Let me start with what is in the table: 19 point defects in crystals that contain niobium and their distance to the site's neighbours and change in volume per atom, each value from a UPET 0.3.1 calculation with PET-MAD-S 1.6.

```json
[
  {"crystal": "Nb2C", "crystal structure": "CdI2 type", "defect": "16.7% S", "mean distance to neighbours (Å)": 2.353, "change in volume (%)": 2.80},
  {"crystal": "Ta3Nb3V2N8", "crystal structure": "P3m1", "defect": "12.5% B", "mean distance to neighbours (Å)": 2.295, "change in volume (%)": 2.12},
  {"crystal": "TiTaNb4N6", "crystal structure": "P3m1", "defect": "16.7% C", "mean distance to neighbours (Å)": 2.203, "change in volume (%)": 1.48},
  {"crystal": "NbV2C3", "crystal structure": "P-3m1", "defect": "12.5% W", "mean distance to neighbours (Å)": 2.141, "change in volume (%)": 1.30},
  {"crystal": "K3Nb3B2O12", "crystal structure": "P31m", "defect": "Cs-doped, cell of 40 atoms", "mean distance to neighbours (Å)": 3.141, "change in volume (%)": 0.86},
  {"crystal": "TiTa2Nb2N5", "crystal structure": "C2/m", "defect": "5% O", "mean distance to neighbours (Å)": 2.346, "change in volume (%)": 0.43},
  {"crystal": "Nb3Ga", "crystal structure": "Pm-3n", "defect": "25% Al", "mean distance to neighbours (Å)": 2.905, "change in volume (%)": 0.16},
  {"crystal": "HfNbSi2O8", "crystal structure": "I-4m2", "defect": "Al-doped, cell of 36 atoms", "mean distance to neighbours (Å)": 1.724, "change in volume (%)": 0.02},
  {"crystal": "NbMo2", "crystal structure": "CdI2 type", "defect": "Ta-doped, cell of 27 atoms", "mean distance to neighbours (Å)": 2.923, "change in volume (%)": -0.01},
  {"crystal": "Ta5Nb2C7", "crystal structure": "C2/m", "defect": "7.14% N", "mean distance to neighbours (Å)": 2.313, "change in volume (%)": -0.03},
  {"crystal": "TaNbP2", "crystal structure": "Imm2", "defect": "11.1% Ti", "mean distance to neighbours (Å)": 2.519, "change in volume (%)": -0.20},
  {"crystal": "Ta2NbIr", "crystal structure": "Heusler", "defect": "Ti-doped, cell of 32 atoms", "mean distance to neighbours (Å)": 2.783, "change in volume (%)": -0.29},
  {"crystal": "TaNb3AsP3", "crystal structure": "Pmm2", "defect": "16.7% S", "mean distance to neighbours (Å)": 2.541, "change in volume (%)": -0.43},
  {"crystal": "NbAl12", "crystal structure": "Im-3", "defect": "Zn-doped, cell of 26 atoms", "mean distance to neighbours (Å)": 2.840, "change in volume (%)": -0.45},
  {"crystal": "TiTaNbC3", "crystal structure": "I4mm", "defect": "W-doped, cell of 30 atoms", "mean distance to neighbours (Å)": 2.200, "change in volume (%)": -0.52},
  {"crystal": "Nb2Si3C5", "crystal structure": "P3m1", "defect": "N-doped, cell of 40 atoms", "mean distance to neighbours (Å)": 2.017, "change in volume (%)": -0.53},
  {"crystal": "NbN", "crystal structure": "WC type", "defect": "W-doped, cell of 36 atoms", "mean distance to neighbours (Å)": 2.196, "change in volume (%)": -0.64},
  {"crystal": "Nb3CN2", "crystal structure": "P-6m2", "defect": "Ti-doped, cell of 24 atoms", "mean distance to neighbours (Å)": 2.213, "change in volume (%)": -0.97},
  {"crystal": "TaNb2C3", "crystal structure": "P-3m1", "defect": "Ti-doped, cell of 24 atoms", "mean distance to neighbours (Å)": 2.212, "change in volume (%)": -1.02}
]
```

Sorting these crystals by distance to the site's neighbours tells us nothing clear about their change in volume per atom.